For 14 elemental crystals we calculated the mean nearest-neighbour distance and Fermi velocity with r2SCAN+D3(BJ), using GPAW, and the results are collected in the following table.

| crystal | mean nearest-neighbour distance (Å) | mean Fermi velocity (×10⁵ m/s) |
|---|---|---|
| P (R-3m) | 2.30 | 6.7 |
| P (Pm-3m) | 2.42 | 16.5 |
| Si (Pm-3m) | 2.52 | 13.8 |
| Cu (fcc) | 2.52 | 11.6 |
| Se (Pm-3m) | 2.79 | 16.8 |
| Cd (hcp) | 2.96 | 14.5 |
| Sn (Pm-3m) | 3.04 | 13.6 |
| Mg (bcc) | 3.05 | 11.1 |
| Sb (Pm-3m) | 3.06 | 16.5 |
| Bi (Pm-3m) | 3.23 | 17.8 |
| In (hcp) | 3.29 | 14.8 |
| Sn (hcp) | 3.31 | 13.6 |
| Tl (hcp) | 3.38 | 11.6 |
| Ca (fcc) | 3.91 | 4.6 |

Knowing the mean nearest-neighbour distance of a crystal here tells us little about its Fermi velocity. Mg and Sb have nearly the same mean nearest-neighbour distance (3.05 Å and 3.06 Å) but clearly different Fermi velocities: 11.1 ×10⁵ m/s and 16.5 ×10⁵ m/s. The highest Fermi velocity belongs to Bi (17.8 ×10⁵ m/s). The lowest Fermi velocity belongs to Ca (4.6 ×10⁵ m/s).